We look at the density of states near the Fermi level and Fermi velocity of 12 crystals that contain selenium. The numbers are calculated, not measured. The method is r2SCAN+rVV10, and the program is VASP. These calculations use structures that were relaxed with rev-vdW-DF2. Unlike the other columns, the mean atomic mass is not computed. It is taken from the formula.

```
crystal   structure  DOS within 0.2 eV of the Fermi level (states/eV per atom)  mean atomic mass (u)  mean Fermi velocity (×10⁵ m/s)
SnTeSe         P3m1                                                       0.49                   108                            6.97
PdTeSe         P3m1                                                       0.43                   104                            5.91
WSe3      ReO3 type                                                       0.67                   105                            5.88
HgSe           Cmcm                                                       0.43                   140                            5.75
ZnCdSe2        P4mm                                                       0.32                    84                            4.68
ZnGeSeS        Amm2                                                       0.28                    62                            4.54
TiTeSe         P3m1                                                       0.34                    85                            3.66
Fe2TeSe        P4mm                                                       0.63                    80                            3.56
MnFeTeSe       Pmm2                                                       0.55                    79                            3.49
ZnPbSeS        Amm2                                                       0.21                    96                            3.31
FeSe      NiAs type                                                       0.90                    67                            3.07
FeNiTeSe       Pmm2                                                       0.96                    80                            2.49
```

SnTeSe has the highest Fermi velocity here, 6.97 ×10⁵ m/s. FeNiTeSe has the lowest, 2.49 ×10⁵ m/s. The Fermi velocity and the mean atomic mass tend to go together. A higher Fermi velocity mostly comes with a higher mean atomic mass. Compare ZnGeSeS with ZnPbSeS. The Fermi velocity of ZnGeSeS is higher, 4.54 ×10⁵ m/s against 3.31 ×10⁵ m/s. But the mean atomic mass of ZnGeSeS is lower, 62 u against 96 u. The 4 crystals that contain iron have a mean Fermi velocity of 3.15 ×10⁵ m/s. The others have a mean of 5.09 ×10⁵ m/s.